Listed here are 11 films with (010) faces that contain germanium together with their density of states near the Fermi level and work function, each obtained from an r2SCAN calculation in VASP. All structures were first relaxed with PBE, and the properties were then calculated on those geometries.

| crystal | crystal structure | film | DOS within 0.2 eV of the Fermi level (states/eV per atom) | work function (eV) |
|---|---|---|---|---|
| Ni2Ge(010) | Pnma | 3.8 Å | 1.109 | 4.8 |
| TiPtSiGe(010) | Pmc2_1 | 13.1 Å | 0.617 | 4.8 |
| NiPdSiGe(010) | – | 12 Å, Ge at the surface | 0.520 | 4.8 |
| GeSn(010) | Fmmm | 8.2 Å | 0.501 | 4.3 |
| MoGe2(010) | Pnma | 5.2 Å | 0.486 | 4.7 |
| TiGe2(010) | Fddd | 10.8 Å | 0.466 | 4.7 |
| WSiGe(010) | Cmmm | 12.1 Å | 0.394 | 4.4 |
| NiGe(010) | – | 10 Å, Ni at the surface | 0.393 | 4.7 |
| Zr2SiGe(010) | P2_1/m | 5.8 Å | 0.349 | 3.7 |
| W3Si5Ge(010) | Fmm2 | 20.7 Å | 0.327 | 4.2 |
| NiPdGe(010) | Amm2 | 22.2 Å | 0.316 | 4.7 |

The density of states near the Fermi level ranges from 0.316 states/eV per atom for NiPdGe(010) to 1.109 states/eV per atom for Ni2Ge(010). The density of states near the Fermi level and the work function move largely in step, and a larger work function is found mostly among the crystals whose density of states near the Fermi level is higher. Compare GeSn(010) with NiGe(010). The former has the higher density of states near the Fermi level, 0.501 states/eV per atom against 0.393 states/eV per atom, but its work function is smaller, 4.3 eV against 4.7 eV.